## Table: lattice parameter a and minimum optical phonon frequency, crystals of space group Pmmm that contain sulfur

Table of lattice parameter a and minimum optical phonon frequency, calculated with SevenNet-0 in SevenNet 0.13.0, covering 8 crystals of space group Pmmm that contain sulfur.

\begin{tabular}{lrr}
\hline
crystal & a (Å) & min. optical phonon at Γ (cm⁻¹) \\
\hline
HfSi2SnS8 & 3.54 & -251.0 \\
Sn4TeSeS2 & 4.27 & -131.3 \\
Hg3Pb3Te5S & 4.46 & -122.4 \\
CuPbSO & 3.92 & -160.1 \\
Ge4TeSeS2 & 4.02 & -174.0 \\
Hg4TeSeS2 & 4.09 & -162.8 \\
Cd3Pb3Te5S & 4.43 & -112.5 \\
Pb4TeSeS2 & 4.38 & -71.6 \\
\hline
\end{tabular}

Of all entries, Pb4TeSeS2 shows the highest minimum optical phonon frequency (-71.6 cm⁻¹) and HfSi2SnS8 the lowest (-251.0 cm⁻¹). In crystals whose minimum optical phonon frequency is higher, the lattice parameter a is mostly larger. The trend fails for Pb4TeSeS2 and Hg3Pb3Te5S. Although the minimum optical phonon frequency of Pb4TeSeS2 is higher (-71.6 cm⁻¹, against -122.4 cm⁻¹), its lattice parameter a is smaller, at 4.38 Å against 4.46 Å. Split by whether they contain lead: 4 crystals do, with a mean minimum optical phonon frequency of -116.7 cm⁻¹, and the rest average -179.8 cm⁻¹. Moving one element down its group gives Ge4TeSeS2 -174.0 cm⁻¹, Sn4TeSeS2 -131.3 cm⁻¹, Pb4TeSeS2 -71.6 cm⁻¹, a rise in the minimum optical phonon frequency at every step.

The table gives imaginary frequencies as negative numbers. A structure with such a mode is not stable in this form.